The lattice parameter b, band gap and density of crystals of space group Pm that contain phosphorus

The table below holds the lattice parameter b, band gap and density of 9 crystals of space group Pm that contain phosphorus. All values were calculated with WC in SIESTA. Such calculations leave open whether each crystal here can actually be made, and a few are known only on paper.

```
crystal        b (Å)  band gap (eV)  density (g/cm³)
Al4AsP3         3.91            1.6             2.69
Al2Ga2AsP3      3.91            1.3             3.53
AlGaIn2P4       4.02            1.2             4.04
Ga4AsP3         3.90            1.1             4.39
Al2Ga2As3P      3.99            1.0             4.13
In4AsP3         4.21            0.4             4.93
Al2GaInSbAsP2   4.12            0.2             4.18
Sb4P3I3         3.96            0.0             5.45
AlGa2BP2N2      3.34            0.0             4.07
```

No crystal in the table exceeds the density of Sb4P3I3 (5.45 g/cm³), and none falls below that of Al4AsP3 (2.69 g/cm³). A higher density mostly goes with a smaller band gap. An exception is Ga4AsP3: its density is higher than that of AlGa2BP2N2 (4.39 g/cm³ against 4.07 g/cm³), yet its band gap is larger (1.1 eV against 0.0 eV). Al2Ga2As3P and AlGa2BP2N2 have nearly the same density, 4.13 g/cm³ and 4.07 g/cm³, but clearly different values of band gap, 1.0 eV and 0.0 eV.